Using VASP with PBE+U, we calculated the formation energy and maximum atomic spin moment of 16 crystals that contain manganese, and the results are collected in the table. Mean atomic mass is not a calculated result but follows from the chemical formula. Calculations like these say nothing about whether all the crystals can be made. Some of them exist only on paper.

| crystal | formation energy (eV/atom) | max. spin moment of an atom (μB) | mean atomic mass (u) |
|---|---|---|---|
| Mn8TlO13 (R-3) | -1.862 | 4.04 | 38.72 |
| Ca4MnRuO8 (P4/mmm) | -2.636 | 3.30 | 31.74 |
| CsMnNiF5 (C2/c) | -2.704 | 4.66 | 42.69 |
| Eu2Mn9Ru3As7 (P-6) | -0.266 | 6.69 | 77.43 |
| EuMn2Ga2Co (P6/mmm) | -0.087 | 6.77 | 76.70 |
| MnCoCuF6 (P-31c) | -2.360 | 4.61 | 32.38 |
| TiMnCoO4 (Cmcm) | -2.382 | 4.61 | 32.25 |
| KMn2Tl2F7 (I4/mmm) | -2.679 | 4.65 | 57.56 |
| Gd2Mn2Al (Cmce) | -0.013 | 7.13 | 90.27 |
| Ba6Mn5O15 (R3) | -2.573 | 4.56 | 51.49 |
| MnAlTl2F7 (Imma) | -2.989 | 4.69 | 56.70 |
| Na2MnAgO3 (P4_2/mnm) | -1.447 | 3.75 | 36.68 |
| LiMn2Cr3O8 (R-3m) | -2.181 | 4.38 | 28.63 |
| MnNi5O8 (F-43m) | -1.169 | 3.85 | 34.03 |
| Mn3CuO2F6 (P2_1/c) | -2.353 | 4.43 | 31.20 |
| Ba2MnGe2O7 (P-42_1m) | -2.633 | 4.58 | 48.90 |

Across the table, mean atomic mass mostly increases along with maximum atomic spin moment, so a larger maximum atomic spin moment tends to mean a higher mean atomic mass. For TiMnCoO4 (maximum atomic spin moment 4.61 μB, mean atomic mass 32.25 u) and Mn8TlO13 (maximum atomic spin moment 4.04 μB, mean atomic mass 38.72 u), the tendency fails: the larger maximum atomic spin moment belongs to TiMnCoO4, yet its mean atomic mass is lower. Close in maximum atomic spin moment, at 4.61 μB and 4.65 μB, the crystals MnCoCuF6 and KMn2Tl2F7 still differ markedly in mean atomic mass, with 32.38 u and 57.56 u.